### Mean nearest-neighbour distance, density and density of states near the Fermi level of crystals that contain tungsten

For 8 crystals that contain tungsten, mean nearest-neighbour distance, density and density of states near the Fermi level were calculated with PBE in GPAW 26.7.0 and are tabulated below.

| crystal | structure | mean nearest-neighbour distance (Å) | density (g/cm³) | DOS within 0.2 eV of the Fermi level (states/eV per atom) |
|---|---|---|---|---|
| HfTiW4 | F-43m | 2.82 | 14.861 | 0.43 |
| W7Mo | C2/m | 2.75 | 17.863 | 0.48 |
| ZrGa6W | C2/m | 2.71 | 8.753 | 0.35 |
| WSiGe | Fmm2 | 2.64 | 10.820 | 0.17 |
| W2MoSi6 | C2/m | 2.61 | 8.526 | 0.09 |
| Nb3Zn4W3 | Amm2 | 2.50 | 11.546 | 0.40 |
| WMoS6 | P4mm | 2.22 | 2.975 | 0.26 |
| FeW2B2 | Immm | 2.10 | 14.236 | 0.56 |

Density and density of states near the Fermi level tend to increase together across the table. The trend does not hold for HfTiW4 and FeW2B2: with a higher density (14.861 g/cm³ against 14.236 g/cm³), HfTiW4 has a lower density of states near the Fermi level (0.43 states/eV per atom against 0.56 states/eV per atom). W7Mo has the highest density (17.863 g/cm³), WMoS6 the lowest (2.975 g/cm³).